## Calculated work function and density of states near the Fermi level for films with (100) faces

Below are 14 films with (100) faces with their work function and density of states near the Fermi level, all computed at the optB86b-vdW level using VASP. Before these calculations, the crystal structures were relaxed with PBEsol.

| crystal | crystal structure | film | work function (eV) | DOS within 0.2 eV of the Fermi level (states/eV per atom) |
|---|---|---|---|---|
| Co4Pd3(100) | C2/m | 15.6 Å | 4.904 | 1.04 |
| Co3B(100) | Pnma | 7.6 Å | 4.923 | 1.02 |
| IrO2(100) | rutile | 4.5 Å | 6.173 | 0.92 |
| LaCoSi(100) | P4/nmm | 6.0 Å | 3.076 | 0.89 |
| NbNi3(100) | Pmmn | 8.4 Å | 4.939 | 0.71 |
| MnAl2FeGe2(100) | – | 8 Å, Fe at the surface | 4.670 | 0.63 |
| Sn(100) | I4_1/amd | 14.6 Å | 4.280 | 0.58 |
| WMoSi2Ge2(100) | C2/m | 12.0 Å | 4.583 | 0.54 |
| ZrTiSi2Ge2(100) | C2 | 10.9 Å | 4.204 | 0.50 |
| CoNi2PtSi4(100) | P2_1/m | 7.7 Å | 5.216 | 0.45 |
| NiSi2P3(100) | Imm2 | 10.5 Å | 5.413 | 0.45 |
| CdAg3(100) | Pnnm | 10.0 Å | 4.578 | 0.39 |
| BaMg2Ge2(100) | – | 9 Å, Mg at the surface | 3.323 | 0.32 |
| PtSi(100) | Pnma | 11.2 Å | 5.143 | 0.28 |

Within this set, work function and density of states near the Fermi level appear unrelated. Of all entries, Co4Pd3(100) has the highest density of states near the Fermi level, at 1.04 states/eV per atom, and PtSi(100) the lowest, at 0.28 states/eV per atom. Compare Co3B(100) and NbNi3(100). Their work functions are close, 4.923 eV and 4.939 eV, yet their densities of states near the Fermi level are 1.02 states/eV per atom and 0.71 states/eV per atom.